## Minimum direct gaps of crystals of space group R-3m

This table reports calculated minimum direct gaps for 7 crystals of space group R-3m. The calculations used r2SCAN in GPAW 26.7.0. The crystal structures had been relaxed beforehand with PBE. The mean atomic mass is not a result of the calculations but follows directly from the chemical formula.

```
crystal	minimum direct gap (eV)	mean atomic mass (u)
Pb2SeS	0.696	131.4
Cs2O	1.255	93.9
MgZnSe2	1.168	61.9
MgZnS2	2.010	38.5
MgZnO2	3.449	30.4
BP	2.735	20.9
SiC	2.138	20.0
```

Crystals with a higher mean atomic mass tend to have a smaller minimum direct gap. Comparing MgZnO2 with SiC gives a counterexample. The mean atomic mass of MgZnO2 (30.4 u) exceeds that of SiC (20.0 u), while the minimum direct gap of MgZnO2 (3.449 eV) is larger than that of SiC (2.138 eV). For MgZnO2 3.449 eV, MgZnS2 2.010 eV, MgZnSe2 1.168 eV, which differ only in one element taken down a group, the minimum direct gap falls steadily.